Films with (010) faces and their calculated density of states near the Fermi level, work function and maximum atomic spin moment

Using GPAW 26.7.0 at the PBEsol level, the density of states near the Fermi level, work function and maximum atomic spin moment were computed for 6 films with (010) faces, and the table below reports them. These calculations start from structures relaxed in a preceding step with PBE.

| crystal | crystal structure | film | DOS within 0.2 eV of the Fermi level (states/eV per atom) | work function (eV) | max. spin moment of an atom (μB) |
|---|---|---|---|---|---|
| FeCo(010) | – | 10 Å, Fe at the surface | 0.9 | 5.022 | 2.828 |
| Fe3Co(010) | Cmmm | 8.1 Å | 0.9 | 4.203 | 2.671 |
| MgCu2O3(010) | Pmmn | 9.5 Å | 0.5 | 5.526 | 0.306 |
| Fe3Co5W2(010) | – | 10 Å, W at the surface | 1.2 | 4.924 | 2.653 |
| Co2Rh(010) | Immm | 9.0 Å | 1.5 | 4.761 | 1.962 |
| TaVSe4(010) | Cmmm | 8.9 Å | 0.7 | 5.075 | 1.593 |

Looking at the density of states near the Fermi level column, Co2Rh(010) stands at the top with 1.5 states/eV per atom, whereas MgCu2O3(010), at 0.5 states/eV per atom, has the lowest density of states near the Fermi level of the table. As a broad tendency, the crystals with a larger work function are the ones with a lower density of states near the Fermi level, though not in every case. One exception is Fe3Co5W2(010) compared with Fe3Co(010). Although the work function of Fe3Co5W2(010) is larger, at 4.924 eV against 4.203 eV, its density of states near the Fermi level of 1.2 states/eV per atom is higher than the 0.9 states/eV per atom of Fe3Co(010).